Below are the lattice parameter a, bulk modulus and lattice parameter b of 9 crystals of space group Immm that contain nitrogen. All values come from calculations with SevenNet-0+D3(BJ) in SevenNet 0.13.0.

| crystal | a (Å) | bulk modulus (GPa) | b (Å) |
|---|---|---|---|
| YSc6N7 | 3.20 | 197.4 | 4.551 |
| Sc2InN3 | 3.21 | 189.9 | 4.554 |
| Ga2InN3 | 3.09 | 204.7 | 4.485 |
| Sc6GaN7 | 3.14 | 214.3 | 4.443 |
| Sc4InN5 | 3.19 | 192.8 | 4.521 |
| Sc6AlN7 | 3.11 | 218.0 | 4.446 |
| Y2InN3 | 3.43 | 151.5 | 4.809 |
| Al2InN3 | 2.94 | 197.0 | 4.440 |
| Lu2InN3 | 3.35 | 157.4 | 4.714 |

No crystal in the table has a lattice parameter a above that of Y2InN3, which is 3.43 Å, and none has one below that of Al2InN3, which is 2.94 Å. Crystals with a larger lattice parameter a tend to have a larger lattice parameter b as well, though not without exception. Not every pair follows the tendency. Sc6GaN7 has the larger lattice parameter a (3.14 Å, compared with 3.09 Å for Ga2InN3), yet its lattice parameter b is smaller (4.443 Å, compared with 4.485 Å).